### Crystals of space group P4/nmm that contain oxygen: band gap and volume per atom

Unnamed-code calculations with rVV10 give the band gap and volume per atom listed here for 14 crystals of space group P4/nmm that contain oxygen. Unlike the other columns, mean atomic mass needs no calculation beyond the formula.

| crystal | band gap (eV) | mean atomic mass (u) | volume per atom (Å³) |
|---|---|---|---|
| ZnGeSn2O4 | 0.865 | 54.9 | 16.3 |
| ZnCuSn2O4 | 0.000 | 53.8 | 15.4 |
| BiBrO | 2.049 | 101.6 | 21.7 |
| AgPbBrO | 0.000 | 102.7 | 26.8 |
| CuSnO2 | 0.000 | 53.6 | 15.3 |
| ZnO | 0.000 | 40.7 | 13.8 |
| CuO | 0.000 | 39.8 | 12.1 |
| SnO | 0.377 | 67.4 | 18.7 |
| CdO | 0.000 | 64.2 | 14.7 |
| GeO | 1.176 | 44.3 | 15.0 |
| ZnSnO2 | 1.315 | 54.0 | 15.7 |
| CdSnO2 | 1.054 | 65.8 | 17.0 |
| MgZnSn2O4 | 1.399 | 48.9 | 15.6 |
| ZnHgSn2O4 | 0.000 | 70.9 | 16.5 |

Volume per atom ranges from 12.1 Å³ for CuO to 26.8 Å³ for AgPbBrO. The mean atomic mass and the volume per atom tend to rise together: a higher mean atomic mass mostly comes with a larger volume per atom. CdO does not fit this trend. Its mean atomic mass is higher than that of MgZnSn2O4 (64.2 u against 48.9 u), yet its volume per atom is smaller (14.7 Å³ against 15.6 Å³). Among the 3 crystals that contain copper, the mean volume per atom is 14.3 Å³. Among the others it is 17.4 Å³.